Calculated band gap, surface energy, electron affinity and ionisation energy for films that contain indium

What follows is a table of band gap, surface energy, electron affinity and ionisation energy for 12 films that contain indium, all of it calculated with WC in SIESTA.

```
crystal,crystal structure,film,band gap (eV),surface energy (J/m²),electron affinity (eV),ionisation energy (eV)
AlInSbN(11-20),P3m1,3.9 Å,1.5,0.307,3.486,5.0
InBi(110),zinc blende,9.7 Å,0.3,0.342,3.750,4.0
GaInAsP(11-20),R3m,8.1 Å,1.2,0.570,3.817,5.0
In2SbAs(11-20),R3m,8.9 Å,0.8,0.452,3.900,4.7
In3As2N(100),Imm2,8.0 Å,0.8,0.579,4.260,5.1
AgInTe2(11-20),R3m,9.3 Å,0.7,0.224,4.363,5.1
CuInS2(110),I-42d,7.9 Å,0.8,0.549,4.387,5.2
InBP2(11-20),R3m,7.4 Å,0.6,0.269,4.387,5.0
In2PN(11-20),P3m1,7.8 Å,0.7,0.510,4.513,5.2
AlInAs2(11-20),R3m,6.3 Å,0.4,0.707,4.669,5.1
GaIn2P3(100),I-4m2,6.1 Å,0.4,0.792,4.672,5.1
In2O3(0001),R-3c,7.3 Å,1.7,1.157,5.528,7.2
```

The largest electron affinity in the table belongs to In2O3(0001), at 5.528 eV, and the smallest to AlInSbN(11-20), at 3.486 eV. Crystals with a larger electron affinity mostly turn out to have a higher ionisation energy as well. GaIn2P3(100) and CuInS2(110) break the pattern. With 4.672 eV, GaIn2P3(100) has the larger electron affinity (against 4.387 eV for CuInS2(110)), while its ionisation energy of 5.1 eV is lower than the 5.2 eV of CuInS2(110). A second exception involves InBP2(11-20) and In3As2N(100): InBP2(11-20) has the larger electron affinity (4.387 eV against 4.260 eV), yet its ionisation energy of 5.0 eV is lower than the 5.1 eV of In3As2N(100).